**Comparing lattice parameter a and band gap among crystals with the spinel structure**

The table below lists the lattice parameter a and band gap of 8 crystals with the spinel structure. All values were calculated with PBE in Quantum ESPRESSO 7.5.

| crystal | a (Å) | band gap (eV) |
|---|---|---|
| LiTi2O4 | 8.4396 | 0.000 |
| MgNi2O4 | 8.2946 | 0.000 |
| HfFe2O4 | 8.7489 | 0.000 |
| AlPt2O4 | 8.7272 | 0.000 |
| Cr2CdSe4 | 10.8625 | 0.379 |
| MgIn2O4 | 9.0491 | 1.844 |
| MgGa2O4 | 8.4426 | 3.176 |
| MgAl2O4 | 8.1785 | 5.108 |

In the series MgAl2O4 5.108 eV, MgGa2O4 3.176 eV, MgIn2O4 1.844 eV, a single element is replaced by the next one down its group, and each replacement lowers the band gap. If we compare band gap and lattice parameter a, no consistent pattern emerges in this set. It is useful to divide the table into two groups. For the 4 crystals that contain magnesium, the mean band gap is 2.532 eV. For the other crystals it is 0.095 eV.